For 10 crystals of two elements, the formation energy and mean nearest-neighbour distance below were computed with PET-OMAD-S using UPET. The column of mean atomic mass is taken from the formula alone.

| crystal | formation energy (eV/atom) | mean atomic mass (u) | mean nearest-neighbour distance (Å) |
|---|---|---|---|
| MoP2 (Cmc2_1) | -0.63 | 52.63 | 2.27 |
| SiS2 (rutile) | -0.43 | 30.74 | 2.23 |
| Si3N4 (I-43d) | -1.17 | 20.04 | 1.75 |
| CuP2 (P2_1/c) | -0.15 | 41.83 | 2.21 |
| AuC6 (P6/mmm) | 0.42 | 38.43 | 1.66 |
| BaSn3 (P6_3/mmc) | -0.52 | 123.37 | 3.18 |
| Mg5In (R32) | -0.06 | 39.39 | 3.14 |
| SrMg (CsCl type) | -0.06 | 55.96 | 3.57 |
| VSi (Pnma) | -0.51 | 39.51 | 2.41 |
| TaNb (R-3m) | 0.30 | 136.93 | 2.89 |

The mean atomic mass does not follow the formation energy in any clear way here. The formation energy ranges from -1.17 eV/atom for Si3N4 to 0.42 eV/atom for AuC6.